Calculated minimum direct gaps of crystals of space group P4/mmm

Calculated values of the minimum direct gaps for 11 crystals of space group P4/mmm are summarized below. The calculations used PBE as implemented in FLEUR MaX-R8.1. The geometries were taken from a preceding relaxation with PBEsol. Only the mean atomic mass is not a computed quantity here, as it is determined by the formula.

```
crystal,minimum direct gap (eV),mean atomic mass (u)
Lu3InN4,0.2,86.97
LuBi2BrO4,1.7,92.10
LuBi2IO4,1.9,97.98
Hf2SnPbO6,2.1,77.89
Cs2PtCl4,2.1,86.10
K2TaNbO6,2.0,44.80
LuBi2ClO4,1.6,86.55
Pb2SeS,0.2,131.36
Rb2PtCl4,2.0,72.55
Al7InN8,3.7,25.98
Na2SnPbI6,0.6,113.33
```

In the series LuBi2ClO4 1.6 eV, LuBi2BrO4 1.7 eV, LuBi2IO4 1.9 eV, only one element changes, moving down a group of the periodic table, and the minimum direct gap rises at each step. A higher mean atomic mass is mostly accompanied by a smaller minimum direct gap in this set, though not in every case. An example that departs from the trend is LuBi2IO4. Its mean atomic mass of 97.98 u lies above the 86.97 u of Lu3InN4, yet its minimum direct gap is larger: 1.9 eV against 0.2 eV. One more departure from the trend concerns Hf2SnPbO6 and K2TaNbO6, where the crystal with the higher mean atomic mass, Hf2SnPbO6 at 77.89 u against 44.80 u, does not have the expected minimum direct gap: its value of 2.1 eV is larger than the 2.0 eV found for K2TaNbO6. A mean minimum direct gap of 1.0 eV is found for the 3 crystals that contain lead, compared with 1.9 eV for the rest. A similar mean atomic mass does not imply a similar minimum direct gap, as Lu3InN4 and Cs2PtCl4 show: 86.97 u and 86.10 u in mean atomic mass, but 0.2 eV and 2.1 eV in minimum direct gap.